This entry collects calculated values of the ionisation energy, electron affinity and band gap for 15 films that contain aluminium. All calculations were carried out in VASP at the LDA level. Relaxation of the crystal structures had been carried out beforehand with PBEsol.

| crystal | crystal structure | film | ionisation energy (eV) | electron affinity (eV) | band gap (eV) |
|---|---|---|---|---|---|
| Al5InN6(010) | C2/m | 13.3 Å | 4.7 | 4.2 | 0.41 |
| AlIn2As3(010) | Imm2 | 18.9 Å | 5.2 | 4.5 | 0.66 |
| Al6As5P(010) | Cm | 18.0 Å | 5.6 | 4.7 | 0.88 |
| AlGa2In2P5(010) | Imm2 | 7.9 Å | 5.4 | 4.4 | 1.03 |
| Al4GaAs5(100) | Imm2 | 8.0 Å | 5.5 | 4.4 | 1.06 |
| ScAl2InN4(11-20) | P3m1 | 6.6 Å | 5.1 | 3.7 | 1.49 |
| Al4SbAs2P(010) | Cm | 4.1 Å | 5.8 | 4.0 | 1.77 |
| AlP(11-20) | wurtzite | 9.7 Å | 6.0 | 4.2 | 1.78 |
| Al2S3(0001) | R-3c | 5.4 Å | 6.1 | 4.2 | 1.93 |
| AlN(10-10) | wurtzite | 10.8 Å | 6.0 | 3.3 | 2.68 |
| AlPS4(100) | I-4 | 5.5 Å | 6.3 | 3.6 | 2.72 |
| Al2O3(001) | C2/m | 10.9 Å | 6.9 | 4.2 | 2.74 |
| Al5GaN6(10-10) | P31m | 14.1 Å | 6.1 | 3.2 | 2.96 |
| LiAlO2(001) | P4_12_12 | 7.8 Å | 6.6 | 2.9 | 3.75 |
| AlNO4(100) | P2_1 | 3.9 Å | 8.2 | 3.2 | 5.04 |

For most pairs of crystals in the table, the one with the larger band gap also has the higher ionisation energy. The tendency does not hold for ScAl2InN4(11-20) and Al6As5P(010). With a band gap of 1.49 eV, ScAl2InN4(11-20) exceeds Al6As5P(010) (0.88 eV) in this respect, but its ionisation energy of 5.1 eV is lower than that of Al6As5P(010), which is 5.6 eV. The 3 crystals that contain oxygen have a mean ionisation energy of 7.2 eV, against 5.7 eV for the remaining entries. The highest ionisation energy in the table belongs to AlNO4(100) (8.2 eV), the lowest to Al5InN6(010) (4.7 eV).